**Density, elastic constant C44, mean nearest-neighbour distance and formation energy of crystals of space group P4/mmm, calculated values**

For this sheet I ran PBE calculations in VASP on 10 crystals of space group P4/mmm. The table gives the resulting density, elastic constant C44, mean nearest-neighbour distance and formation energy.

```json
[
  {"crystal": "Ni2HgSi", "density (g/cm³)": 10.582, "C44 (GPa)": 38, "mean nearest-neighbour distance (Å)": 2.50, "formation energy (eV/atom)": -0.1945},
  {"crystal": "HfTiPb2O6", "density (g/cm³)": 9.091, "C44 (GPa)": 82, "mean nearest-neighbour distance (Å)": 2.16, "formation energy (eV/atom)": -2.4185},
  {"crystal": "TiSnPb2O6", "density (g/cm³)": 8.459, "C44 (GPa)": 85, "mean nearest-neighbour distance (Å)": 2.16, "formation energy (eV/atom)": -1.8203},
  {"crystal": "Ni2CN", "density (g/cm³)": 7.033, "C44 (GPa)": 60, "mean nearest-neighbour distance (Å)": 2.02, "formation energy (eV/atom)": 0.8430},
  {"crystal": "Li2PbPN", "density (g/cm³)": 5.668, "C44 (GPa)": 24, "mean nearest-neighbour distance (Å)": 2.27, "formation energy (eV/atom)": 0.0002},
  {"crystal": "LiInSe", "density (g/cm³)": 4.289, "C44 (GPa)": 4, "mean nearest-neighbour distance (Å)": 2.69, "formation energy (eV/atom)": -0.5146},
  {"crystal": "NaLiSc2Se4", "density (g/cm³)": 4.257, "C44 (GPa)": 30, "mean nearest-neighbour distance (Å)": 2.69, "formation energy (eV/atom)": -1.4225},
  {"crystal": "Mg2CdSbCl3", "density (g/cm³)": 3.637, "C44 (GPa)": 20, "mean nearest-neighbour distance (Å)": 2.76, "formation energy (eV/atom)": -1.0114},
  {"crystal": "Mg2CdAsCl3", "density (g/cm³)": 3.550, "C44 (GPa)": 26, "mean nearest-neighbour distance (Å)": 2.67, "formation energy (eV/atom)": -1.1233},
  {"crystal": "Mg2CdPCl3", "density (g/cm³)": 3.228, "C44 (GPa)": 28, "mean nearest-neighbour distance (Å)": 2.62, "formation energy (eV/atom)": -1.1348}
]
```

In this table TiSnPb2O6 has the highest elastic constant C44, 85 GPa, and LiInSe the lowest, 4 GPa. In most cases, the crystal with the higher elastic constant C44 has the smaller mean nearest-neighbour distance. Not every pair follows this. For NaLiSc2Se4 the elastic constant C44 is 30 GPa and for Li2PbPN it is 24 GPa, so NaLiSc2Se4 has the higher elastic constant C44, yet the mean nearest-neighbour distance of NaLiSc2Se4, 2.69 Å, is larger than that of Li2PbPN, 2.27 Å. When I follow one element down its group, the elastic constant C44 decreases without exception: Mg2CdPCl3 28 GPa, Mg2CdAsCl3 26 GPa, Mg2CdSbCl3 20 GPa.